Table of maximum shift of a host atom and density of states near the Fermi level for point defects in crystals that contain nitrogen

For 12 point defects in crystals that contain nitrogen, maximum shift of a host atom and density of states near the Fermi level were calculated with r2SCAN in VASP and are tabulated below.

| crystal | crystal structure | defect | max. shift of a host atom (Å) | DOS within 0.4 eV of the Fermi level (states/eV per atom) |
|---|---|---|---|---|
| Nb2VN3 | R32 | V vacancy, cell of 23 atoms | 0.13 | 0.3 |
| Hf4CN3 | Pm-3m | N-on-C antisite, cell of 32 atoms | 0.03 | 0.3 |
| Hf2Ti2CN3 | R3m | Ti vacancy (next to 3 C and 3 N), cell of 31 atoms | 0.12 | 0.3 |
| HfMoN2 | P-6 | Mo-on-Hf antisite (6-fold site), cell of 36 atoms | 0.06 | 0.3 |
| HfTiCN | R3m | N-on-C antisite, cell of 28 atoms | 0.03 | 0.3 |
| Zr2Ti3N5 | C2/m | Zr vacancy, cell of 29 atoms | 0.17 | 0.3 |
| Nb2CN | R-3m | C-on-N antisite, cell of 28 atoms | 0.05 | 0.3 |
| TaNbN2 | P-3m1 | Ta vacancy, cell of 35 atoms | 0.17 | 0.3 |
| HfTiN2 | P4/mmm | N interstitial, cell of 33 atoms | 0.68 | 0.4 |
| ZrTiN2 | Cmmm | Zr vacancy (site 1 of 2), cell of 31 atoms | 0.14 | 0.4 |
| Hf8N5 | P-4m2 | O interstitial, cell of 27 atoms | 0.03 | 0.4 |
| WMoN | I-4m2 | Mo-on-W antisite, cell of 30 atoms | 0.05 | 0.6 |

The maximum shift of a host atom and the density of states near the Fermi level show no clear relation in this table.